## Crystals that contain caesium: refractive index, static permittivity and density

For 6 crystals that contain caesium we have calculated the refractive index, static permittivity and density with PBE, using the unnamed plane-wave code, and the results are collected in the following table.

```
crystal,structure,long-wavelength refractive index,static relative permittivity,density (g/cm³)
CsBe2BO3F2,R32,1.509,5.40,3.2
Cs2SiF6,Fm-3m,1.401,6.00,3.6
Cs2PtCl6,Fm-3m,1.709,6.07,3.8
Cs2SnF6,P-3m1,1.482,8.69,4.4
CsRb3K2Br6,Cmmm,1.684,11.11,3.6
Cs2YAgF6,Fm-3m,1.562,13.61,4.6
```

The highest density in the table belongs to Cs2YAgF6 (4.6 g/cm³), the lowest to CsBe2BO3F2 (3.2 g/cm³). As a broad tendency, the crystals with the higher static permittivity are also those with the higher density, but the tendency admits exceptions. The tendency does not hold for CsRb3K2Br6 and Cs2PtCl6. Here the crystal with the higher static permittivity, CsRb3K2Br6 (11.11 against 6.07), has the lower density: 3.6 g/cm³ against 3.8 g/cm³.